This table holds calculated density and minimum direct gap for 19 crystals of three elements. The method is PBE+D4, the program CP2K.

```
crystal           structure  density (g/cm³)  minimum direct gap (eV)
RbNaF2                 R-3m            3.399                      5.6
AlBN2                  P3m1            3.316                      5.1
MgSiN2                 R-3m            3.940                      5.0
BaLiCl3    cubic perovskite            3.641                      4.3
AlGaCl6                  C2            2.830                      3.7
Al5Ga3N8                P-4            4.379                      3.2
AlBN2                  Amm2            2.456                      2.5
Cs3Sb2Cl9             P-3m1            3.365                      2.4
AlBN2                 P-3m1            2.290                      2.0
GaBiO3                 C2/m            7.979                      1.7
NaIO4                I4_1/a            4.063                      1.7
B2SbAs                  R3m            5.729                      1.5
LiAuO2                 C2/c            7.513                      1.5
Ga2AsP                 P3m1            4.729                      0.9
ZnIn2Se4              I-42m            5.365                      0.8
ZnCdSe2                 R3m            5.394                      0.7
GaAlSb2               P-4m2            4.852                      0.6
GaTlS2                P-6m2            5.775                      0.2
SrCd2As2              P-3m1            5.965                      0.2
```

- The minimum direct gap mostly falls as the density rises: a higher density tends to mean a smaller minimum direct gap.
- Exceptions exist. For GaBiO3, the density is 7.979 g/cm³ and the minimum direct gap 1.7 eV, for GaAlSb2 they are 4.852 g/cm³ and 0.6 eV, so the density of GaBiO3 is higher while its minimum direct gap is larger.
- RbNaF2 and Cs3Sb2Cl9 have nearly the same density, 3.399 g/cm³ and 3.365 g/cm³, but clearly different minimum direct gaps, 5.6 eV and 2.4 eV.
- For the 5 crystals that contain nitrogen, the mean minimum direct gap is 3.6 eV. For the rest it is 1.8 eV.